Films with (110) faces that contain oxygen: mean nearest-neighbour distance, electron affinity and band gap

For 18 films with (110) faces that contain oxygen we computed the mean nearest-neighbour distance, electron affinity and band gap at the PBE level in VASP. The results are given in the following table.

| crystal | crystal structure | film | mean nearest-neighbour distance (Å) | electron affinity (eV) | band gap (eV) |
|---|---|---|---|---|---|
| LaOF(110) | half-Heusler | 10.2 Å | 2.405 | 1.1 | 3.7 |
| SrCO3(110) | Pnma | 11.2 Å | 1.531 | 2.1 | 3.5 |
| ZrHfO4(110) | I4_1/a | 7.2 Å | 2.020 | 2.3 | 3.6 |
| Mg2SO(110) | P4/mmm | 19.4 Å | 2.239 | 2.5 | 3.0 |
| MgO(110) | – | 10 Å, Mg at the surface | 2.065 | 2.6 | 2.0 |
| LaNO4(110) | I4_1/amd | 10.0 Å | 1.570 | 3.0 | 3.1 |
| ZnBeO2(110) | I-42d | 9.1 Å | 1.701 | 3.7 | 2.6 |
| TiO2(110) | I4_1/amd | 4.0 Å | 1.836 | 4.2 | 1.8 |
| HfTiO4(110) | I4_1/amd | 9.6 Å | 1.870 | 4.4 | 3.1 |
| TaBiO4(110) | I4_1/amd | 8.0 Å | 1.949 | 4.4 | 3.0 |
| ZrSiO4(110) | F-43m | 11.7 Å | 1.683 | 4.5 | 1.0 |
| SiO2(110) | I-4 | 6.3 Å | 1.589 | 4.7 | 3.4 |
| HfSnO4(110) | C2/m | 11.3 Å | 2.029 | 4.8 | 2.4 |
| ZnO(110) | zinc blende | 11.5 Å | 1.961 | 4.9 | 1.1 |
| Zn2CdO3(110) | – | 10 Å, Cd at the surface | 2.013 | 4.9 | 0.4 |
| NbCrO4(110) | I4_1md | 7.0 Å | 1.905 | 5.3 | 0.8 |
| VCrO4(110) | I4_1md | 6.8 Å | 1.811 | 5.9 | 0.3 |
| SnO2(110) | I-42d | 8.3 Å | 1.966 | 6.5 | 1.6 |

The band gap is largest for LaOF(110) (3.7 eV) and smallest for VCrO4(110) (0.3 eV). Broadly speaking, the crystals whose electron affinity is larger are the ones whose band gap is smaller.

The trend does not hold for SiO2(110) and MgO(110). The electron affinity is 4.7 eV for SiO2(110) and 2.6 eV for MgO(110), while the band gap is 3.4 eV for SiO2(110), which is larger than the 2.0 eV of MgO(110). The mean band gap is 1.4 eV for the group of 3 crystals that contain zinc, against 2.4 eV outside that group.